## Computed band gaps of crystals with the spinel structure

We calculate the band gaps of 14 crystals with the spinel structure with WC, using FLEUR MaX-R8.1, and collect the results below. We relax all structures with PBE before these calculations. Unlike the other columns, the mean atomic mass follows from the formula rather than from the calculations.

```
crystal	mean atomic mass (u)	band gap (eV)
Ni2CuS4	44.17	0.0
Co2CuS4	44.24	0.0
Cr2CdSe4	76.04	0.3
Cr2CdS4	49.23	0.4
Lu2ZnS4	77.65	0.6
Lu2CdS4	84.37	1.0
Al2HgS4	54.68	1.2
Ga2CdO4	45.12	1.5
Al2CdS4	42.09	2.3
ZnAl2S4	35.37	2.4
MgAl2S4	29.50	2.4
CdAl2O4	32.91	2.6
Sc2CdO4	38.05	2.7
ZnAl2O4	26.19	3.8
```

The mean atomic mass and the band gap mostly move in opposite directions across the table. Compare Lu2CdS4 and Ni2CuS4. The mean atomic mass of Lu2CdS4 is higher, 84.37 u against 44.17 u, yet its band gap of 1.0 eV is larger than the 0.0 eV of Ni2CuS4.